# Calculated Young's modulus, density, bulk modulus and formation energy of crystals that contain selenium

Calculated values (PET-OMat-S+D3(BJ), UPET 0.3.1) of the Young's modulus, density, bulk modulus and formation energy are tabulated for 14 crystals that contain selenium.

| crystal | structure | Young's modulus (GPa) | density (g/cm³) | bulk modulus (GPa) | formation energy (eV/atom) |
|---|---|---|---|---|---|
| GeSeS | P1 | 40 | 4.14 | 22 | -0.33 |
| In6Te2Se3S | Cm | 34 | 5.43 | 26 | -0.43 |
| Bi6Te3Se2S4 | Cm | 37 | 7.40 | 27 | -0.32 |
| BiSb5Te3Se4S2 | P1 | 44 | 6.26 | 34 | -0.22 |
| Mg2In2Te2Se3 | P-3m1 | 47 | 5.13 | 36 | -0.73 |
| BiSbTeSe2 | P2/m | 47 | 7.04 | 36 | -0.25 |
| ScSb3Te4Se2 | Pm | 51 | 6.15 | 37 | -0.48 |
| BiAsTe2Se | R3m | 52 | 7.18 | 38 | -0.16 |
| Mg4Te3Se | P-43m | 30 | 3.73 | 40 | -0.90 |
| Cd3HgTe3Se | Cm | 33 | 6.24 | 41 | -0.32 |
| Mg3ZnTeSe3 | P1 | 42 | 3.92 | 47 | -0.97 |
| Cd4TeSeS2 | Cm | 37 | 5.29 | 50 | -0.54 |
| Zn10TeSe3S6 | P1 | 79 | 4.75 | 68 | -0.74 |
| Al3CuP2Se2 | P-4m2 | 96 | 3.65 | 80 | -0.57 |

The formation energy ranges from -0.97 eV/atom for Mg3ZnTeSe3 to -0.16 eV/atom for BiAsTe2Se. Crystals with a higher density mostly have a higher formation energy as well. Cd4TeSeS2 and GeSeS run against this. Cd4TeSeS2 has the higher density (5.29 g/cm³ against 4.14 g/cm³), but its formation energy, -0.54 eV/atom, is lower than the -0.33 eV/atom of GeSeS. Mean formation energy: -0.87 eV/atom for the 3 crystals that contain magnesium, -0.40 eV/atom for all others.